### Calculated in-plane Young's modulus, mean nearest-neighbour distance and minimum direct gap across single layers

This table gathers 13 single layers and gives the in-plane Young's modulus, mean nearest-neighbour distance and minimum direct gap of each, as LDA predicts them in CP2K.

| crystal | in-plane Young's modulus (N/m) | mean nearest-neighbour distance (Å) | minimum direct gap (eV) |
|---|---|---|---|
| B4PN3 | 217.71 | 1.501 | 3.374 |
| ZnHgCl4 | 25.12 | 2.468 | 2.601 |
| ZnHgBr4 | 26.78 | 2.625 | 2.156 |
| Sb | 35.91 | 2.835 | 1.774 |
| ZnSnS2 | 61.80 | 2.400 | 1.742 |
| ScTeCl | 45.35 | 2.680 | 1.368 |
| ZnHgI4 | 26.22 | 2.842 | 1.262 |
| ScSnSbS4 | 101.87 | 2.637 | 0.992 |
| ScSnSbSe4 | 95.30 | 2.755 | 0.820 |
| Ge2Bi2S5 | 144.22 | 2.679 | 0.728 |
| ScSnSbTe4 | 82.34 | 2.953 | 0.530 |
| HgSnS2 | 25.01 | 2.530 | 0.432 |
| GaInSe3 | 75.96 | 2.477 | 0.357 |

The highest in-plane Young's modulus belongs to B4PN3 (217.71 N/m) and the lowest to HgSnS2 (25.01 N/m). The minimum direct gap and the in-plane Young's modulus show no clear relation in this table. Split the table in two: 4 crystals contain mercury and average an in-plane Young's modulus of 25.78 N/m, and the remaining ones average 95.61 N/m.